Lattice parameter a and density of 11 crystals with the rock-salt structure, from PBE+D4 calculations in GPAW 26.7.0. Mean atomic mass: from the formula, not from the calculations.

| crystal | a (Å) | density (g/cm³) | mean atomic mass (u) |
|---|---|---|---|
| MgO | 4.225 | 3.5 | 20 |
| AlCl | 6.060 | 1.9 | 31 |
| CoO | 4.224 | 6.6 | 37 |
| MnS | 4.952 | 4.8 | 43 |
| SrO | 5.170 | 5.0 | 52 |
| ScAs | 5.422 | 5.0 | 60 |
| ZrS | 5.179 | 5.9 | 62 |
| SnSe | 5.964 | 6.2 | 99 |
| HgS | 5.502 | 9.3 | 116 |
| SnSb | 6.080 | 7.1 | 120 |
| HoSe | 5.778 | 8.4 | 122 |

Of all entries, HgS has the highest density and AlCl the lowest density, with 9.3 g/cm³ and 1.9 g/cm³. On the whole, the higher the density, the higher the mean atomic mass.

An exception is CoO: its density is higher than that of ScAs (6.6 g/cm³ against 5.0 g/cm³), yet its mean atomic mass is lower (37 u against 60 u). ScAs has heavier atoms than CoO yet is less dense. The reason is the volume per atom, 19.9 Å³ against 9.4 Å³.